Calculated static permittivity and elastic constant C13 of crystals of space group P6_3mc

For 6 crystals of space group P6_3mc, the table gives the static permittivity and elastic constant C13 as we calculate them with PBE, using VASP 6.6.1.

| crystal | static relative permittivity | C13 (GPa) |
|---|---|---|
| K6ZnTe4 | 8.3 | 10.4 |
| Mg3Te2Se | 8.0 | 25.4 |
| MgBeSe2 | 8.3 | 32.7 |
| GeSiC2 | 10.9 | 49.1 |
| SiC | 10.5 | 50.4 |
| ScGa2N3 | 12.4 | 95.0 |

Of all entries, ScGa2N3 shows the highest static permittivity (12.4) and Mg3Te2Se the lowest static permittivity (8.0). In most cases, a higher static permittivity goes with a higher elastic constant C13. The tendency does not hold for K6ZnTe4 and Mg3Te2Se. Although K6ZnTe4 has the higher static permittivity of the two, 8.3 against 8.0, its elastic constant C13 of 10.4 GPa is lower than the 25.4 GPa of Mg3Te2Se.